## Calculated values of density of states near the Fermi level, surface energy, work function and band gap across films that contain lithium

The table below lists the density of states near the Fermi level, surface energy, work function and band gap of 10 films that contain lithium, calculated with PBEsol in VASP 6.6.1.

```
crystal            crystal structure    film  DOS within 0.2 eV of the Fermi level (states/eV per atom)  surface energy (J/m²)  work function (eV)  band gap (eV)
Li2AgGe(110)                 Heusler   8.7 Å                                                        0.4                    0.6                 3.4            0.0
Na2Li4InSb(10-10)               R-3m   5.6 Å                                                        0.4                    0.5                 2.9            0.0
LiMnAs(100)                   P4/nmm   5.7 Å                                                        0.5                    0.8                 3.3            0.0
Li4AlCu2Ag(11-20)               R-3m  10.6 Å                                                        0.4                    0.8                 3.4            0.0
LiPd2Sn(110)                 Heusler   6.6 Å                                                        0.4                    1.1                 4.2            0.0
Li2GaAu(110)                   F-43m   4.4 Å                                                        0.3                    0.8                 3.2            0.0
NaLi6Sc(10-10)                  R-3m   7.2 Å                                                        0.9                    0.5                 2.8            0.0
LiPd2Ge(110)                 Heusler  10.6 Å                                                        0.4                    1.0                 4.2            0.0
LiCdCu2(10-10)              P6_3/mmc  11.0 Å                                                        0.3                    1.3                 4.2            0.0
LiGa2Ir(110)                 Heusler   6.4 Å                                                        0.4                    1.2                 4.4            0.0
```

There is a broad tendency for a higher surface energy to go with a larger work function. Li2GaAu(110) and Li2AgGe(110) go against this tendency. Li2GaAu(110) has the higher surface energy (0.8 J/m² against 0.6 J/m²), yet its work function is smaller (3.2 eV against 3.4 eV).